Point defects in crystals that contain boron compared by distance to the site's neighbours and change in volume per atom

This table collects 9 point defects in crystals that contain boron together with their distance to the site's neighbours and change in volume per atom. The values come from calculations with PET-OMAD-S, run in UPET 0.3.1.

```
crystal,crystal structure,defect,mean distance to neighbours (Å),change in volume (%)
NbMoB4,P6/mmm,"W-doped, cell of 24 atoms",2.407,-0.594
AlBAs2,R3m,"Ge-doped, cell of 28 atoms",2.500,3.755
TlBAsP,R3m,25% Ge,2.173,-2.094
Hf3Ta3BC5,Cm,16.7% Ti,2.233,-0.490
W2B,I4/mcm,"Hf-doped, cell of 24 atoms",2.789,1.283
CrB4,Immm,25% V,2.167,1.532
Ru2B3,P6_3/mmc,"Al-doped, cell of 40 atoms",2.338,2.490
Al2B3N5,Cm,20% C,1.562,1.857
YB6,Pm-3m,4.17% C,1.629,-0.315
```

The distance to the site's neighbours runs from 1.562 Å for Al2B3N5 with 20% C up to 2.789 Å for Hf-doped W2B. The change in volume per atom does not follow the distance to the site's neighbours in any clear way for these crystals. The distance to the site's neighbours is almost equal for TlBAsP with 25% Ge (2.173 Å) and CrB4 with 25% V (2.167 Å). Their change in volume per atom, however, differs clearly, with -2.094 % for TlBAsP with 25% Ge and 1.532 % for CrB4 with 25% V.